### Table of gap between filled and empty levels and maximum atomic spin moment: point defects in crystals that contain gallium

I ran PBEsol calculations in SIESTA for 9 point defects in crystals that contain gallium and collected their gap between filled and empty levels and maximum atomic spin moment in the table below. Before these calculations I had relaxed all crystal structures with r2SCAN.

| crystal | crystal structure | defect | gap between filled and empty levels (eV) | max. spin moment of an atom (μB) |
|---|---|---|---|---|
| InGaZnO4 | R3m | Sr-doped, cell of 28 atoms | 0.000 | 0.08 |
| Ga2TeS2 | I4_1md | 12.5% As | 0.535 | 0.78 |
| AlGaO3 | R32 | Al vacancy, cell of 39 atoms | 0.021 | 0.51 |
| YGa2N3 | P3m1 | Y vacancy, cell of 23 atoms | 0.585 | 0.43 |
| MgAl2Ga2CdO8 | Imm2 | Mg-on-Al antisite, cell of 28 atoms | 0.000 | 0.15 |
| Al2Ga2SiO8 | Cm | 6.25% N | 1.161 | 0.79 |
| GaInS2 | – | In vacancy, sheet, cell of 35 atoms | 0.124 | 0.31 |
| AlGa3In2As6 | Cm | Al-on-As antisite (site 6 of 6), cell of 24 atoms | 0.000 | 0.00 |
| GaAl3N4 | Pm | C-doped, cell of 32 atoms | 0.029 | 0.52 |

Ga2TeS2 with 12.5% As and Al2Ga2SiO8 with 6.25% N have nearly the same maximum atomic spin moment (0.78 μB and 0.79 μB) but clearly different gaps between filled and empty levels: 0.535 eV and 1.161 eV. On the whole, the gap between filled and empty levels is larger where the maximum atomic spin moment is larger. An exception is the Al vacancy in AlGaO3: its maximum atomic spin moment is larger than that of the In vacancy in GaInS2 (0.51 μB against 0.31 μB), yet its gap between filled and empty levels is smaller (0.021 eV against 0.124 eV). The 3 crystals that contain indium have a mean gap between filled and empty levels of 0.041 eV, the others one of 0.389 eV.